Calculated mean nearest-neighbour distance, bulk modulus, shear modulus and Poisson's ratio of crystals of space group C2

Calculations with VASP at the PBEsol level have now been completed for 8 crystals of space group C2, and the table gives their mean nearest-neighbour distance, bulk modulus, shear modulus and Poisson's ratio.

```
crystal        mean nearest-neighbour distance (Å)  bulk modulus (GPa)  shear modulus (GPa)  Poisson's ratio
MgZnSi2Sb2As2                               2.4764                  58                27.92             0.29
Al2Cu2TeS3                                  2.3137                  80                32.10             0.32
Al6Sb2As3P                                  2.4741                  67                35.57             0.27
Ga2In3P5                                    2.4136                  72                39.18             0.27
Zn2Si2As3P                                  2.3259                  79                46.84             0.25
YAl2Ga2InN6                                 1.9763                 165                63.22             0.33
YScSi2O7                                    1.7308                 151                63.95             0.31
HfSi3Ge2N8                                  1.7693                 186                92.53             0.29
```

Crystals with a larger mean nearest-neighbour distance mostly have a lower bulk modulus, though not in every case. The trend does not hold for YAl2Ga2InN6 and YScSi2O7. Although YAl2Ga2InN6 has the larger mean nearest-neighbour distance (1.9763 Å against 1.7308 Å), its bulk modulus is higher: 165 GPa against 151 GPa. For mean nearest-neighbour distance, the range runs from 1.7308 Å for YScSi2O7 up to 2.4764 Å for MgZnSi2Sb2As2.